### Calculated band gap on the k-point mesh, maximum atomic spin moment and volume per atom of crystals of four elements

Calculated band gap on the k-point mesh, maximum atomic spin moment and volume per atom (method PBE+U, code VASP) are tabulated for 8 crystals of four elements. A gap below 0.1 eV counts as zero. No calculation is involved in the mean atomic mass. It is fixed by the formula.

| crystal | gap on the k-point mesh (eV) | max. spin moment of an atom (μB) | volume per atom (Å³) | mean atomic mass (u) |
|---|---|---|---|---|
| Na2CrGeO5 (P2_12_12) | 1.14 | 2.1 | 12.9 | 28 |
| Gd4Ga6In6Ni (Im-3m) | 0.00 | 7.0 | 21.9 | 106 |
| MnAg2Se2O8 (C2/c) | 1.00 | 4.6 | 14.9 | 43 |
| CaMnB3O7 (Cmme) | 0.81 | 3.9 | 9.2 | 20 |
| VReO3F2 (Cmcm) | 0.00 | 2.5 | 13.4 | 46 |
| Gd3Ga8IrRu2 (Immm) | 0.00 | 6.9 | 18.7 | 102 |
| Ba2LuNi3O7 (Pmmm) | 0.00 | 1.7 | 13.4 | 57 |
| BaSr3V2O9 (P6_3/mmc) | 2.14 | 0.0 | 15.9 | 43 |

Where the band gap on the k-point mesh is larger, the mean atomic mass is usually lower. BaSr3V2O9 and CaMnB3O7 do not follow this: BaSr3V2O9 has the larger band gap on the k-point mesh (2.14 eV against 0.81 eV), but its mean atomic mass is higher (43 u against 20 u).